# Results for crystals of space group C2/m: band gaps

In the table, calculated values of the band gaps are given for 8 crystals of space group C2/m. The calculations were performed with VASP at the rVV10 level. All structures had been relaxed previously, using PBE+D3(BJ). The column for the mean atomic mass is given by the formula and does not depend on the calculations.

```
crystal      mean atomic mass (u)  band gap (eV)
MgZnH4O4                       16           2.84
InAuCl4                        76           0.72
TlAuCl4                        91           0.00
TaWSe4                        113           0.00
Sn3Se2S4                       71           0.74
Sn2Pb2Se3S3                    98           0.00
ZrHfTe2Se2                    114           0.00
HfPtS4                         84           0.42
```

The mean atomic mass and the band gap are found to change in opposite directions in most cases.